**Density and volume per atom of crystals that contain iridium**

14 crystals that contain iridium with their density and volume per atom, calculated with PET-OMat-S in UPET. Unlike the other columns, mean atomic mass follows directly from the formula.

\begin{tabular}{lrrrr}
\hline
crystal & structure & density (g/cm³) & mean atomic mass (u) & volume per atom (Å³) \\
\hline
Sr2PdIrO6 & I4/m & 7.107 & 57 & 13.3 \\
Al2CoIr & P4/mmm & 9.986 & 76 & 12.7 \\
Co6AgIr & P-3m1 & 11.068 & 82 & 12.3 \\
IrBiO3 & P4mm & 11.184 & 90 & 13.3 \\
Ga3Ir & P4\_2/mnm & 9.006 & 100 & 18.5 \\
NiCuIrRu & F-43m & 13.201 & 104 & 13.1 \\
AlRh2Ir & P4/mmm & 12.593 & 106 & 14.0 \\
IrSi & Pnma & 12.592 & 110 & 14.5 \\
CeIr2Si2 & I4/mmm & 11.311 & 116 & 17.1 \\
IrPbAsP & P3m1 & 8.485 & 126 & 24.7 \\
DyIr3B2 & P6/mmm & 15.550 & 127 & 13.5 \\
GdScIr4 & F-43m & 15.228 & 162 & 17.6 \\
GaIr2Pb & P-6m2 & 14.203 & 165 & 19.3 \\
Pt3Ir & P-6m2 & 20.935 & 194 & 15.4 \\
\hline
\end{tabular}

Volume per atom ranges from 12.3 Å³ for Co6AgIr to 24.7 Å³ for IrPbAsP. Where mean atomic mass is higher, volume per atom is mostly larger as well.

DyIr3B2 and Ga3Ir go against this. DyIr3B2 has the higher mean atomic mass (127 u against 100 u) but a smaller volume per atom (13.5 Å³ against 18.5 Å³). A further exception: although the mean atomic mass of Pt3Ir (194 u) is higher than that of IrPbAsP (126 u), the volume per atom of Pt3Ir (15.4 Å³) is smaller than that of IrPbAsP (24.7 Å³). IrPbAsP and DyIr3B2 have nearly the same mean atomic mass (126 u, 127 u) but clearly different volume per atom (24.7 Å³, 13.5 Å³).